**Crystals that contain oxygen: elastic constant C13, Debye temperature, density and elastic constant C11**

For 16 crystals that contain oxygen, the elastic constant C13, Debye temperature, density and elastic constant C11 were calculated with SevenNet-0+D3(BJ) in SevenNet, and the results are collected in the table.

| crystal | C13 (GPa) | elastic Debye temperature (K) | density (g/cm³) | C11 (GPa) |
|---|---|---|---|---|
| LiTa2AuO6 (R3) | 83.71 | 251.55 | 9.4 | 171.9 |
| NaTaO2 (P6_3/mmc) | 93.89 | 447.46 | 9.1 | 294.5 |
| LaGa2BiO6 (R3) | 77.57 | 412.38 | 8.0 | 259.1 |
| In3BiO6 (R3) | 97.22 | 341.23 | 7.8 | 232.4 |
| Hf2SiSnO8 (I-4m2) | 126.66 | 438.08 | 7.3 | 331.5 |
| NaSn2BiO6 (P4/mmm) | 96.70 | 461.57 | 7.1 | 282.1 |
| ZrCdO3 (R3c) | 116.80 | 437.70 | 6.3 | 266.0 |
| CdTiO3 (R3c) | 79.90 | 433.01 | 6.0 | 263.2 |
| ScIn3O6 (P-3m1) | 101.50 | 396.93 | 6.0 | 236.8 |
| ScInO3 (R3m) | 91.22 | 450.00 | 5.3 | 262.5 |
| Mg2SiSnO6 (R3) | 81.45 | 642.42 | 4.8 | 333.5 |
| LiNbO3 (R3c) | 67.24 | 500.29 | 4.6 | 171.4 |
| Mg2ZrSiO6 (R3) | 71.83 | 671.22 | 4.4 | 319.9 |
| BSbO4 (I-4) | 31.79 | 315.59 | 4.1 | 66.3 |
| MgTiO3 (R3c) | 100.86 | 655.69 | 3.9 | 283.4 |
| K3NaTe2O8 (P-3m1) | 13.20 | 243.90 | 3.5 | 51.9 |

Among these crystals, the Debye temperature is highest for Mg2ZrSiO6 and lowest for K3NaTe2O8, at 671.22 K and 243.90 K respectively. There is a tendency for a higher Debye temperature to go with a higher elastic constant C11. LiNbO3 and CdTiO3 go against this tendency. The Debye temperature of LiNbO3 is higher (500.29 K against 433.01 K), while its elastic constant C11 is lower: 171.4 GPa against 263.2 GPa. Of the crystals listed, 3 contain magnesium. Their mean Debye temperature is 656.44 K, while that of the others is 394.59 K.